I calculated the minimum direct gaps for 9 crystals of space group Pm with PBE0@PBE, using GPAW, and list the results below. The crystal structures were relaxed beforehand with PBE. The mean atomic mass needs no calculation. I derived it from the formula of each crystal.

| crystal | minimum direct gap (eV) | mean atomic mass (u) |
|---|---|---|
| ZrSi5N8 | 4.80 | 24.55 |
| AlBP2 | 2.03 | 24.93 |
| ZrSi2N4 | 4.30 | 29.06 |
| Si13Ge3 | 1.89 | 36.44 |
| HfSi2N4 | 4.53 | 41.53 |
| SiGe3Sn2N8 | 3.18 | 42.53 |
| La2LuYO6 | 6.80 | 63.77 |
| Hf2GeN4 | 3.31 | 69.38 |
| ZnSn5Se5S | 2.21 | 90.49 |

The minimum direct gap is largest for La2LuYO6 and smallest for Si13Ge3. Sorting by mean atomic mass does not bring the minimum direct gap into any clear order. Although the mean atomic mass of ZrSi5N8 (24.55 u) is close to that of AlBP2 (24.93 u), their values of minimum direct gap, 4.80 eV and 2.03 eV, are well separated.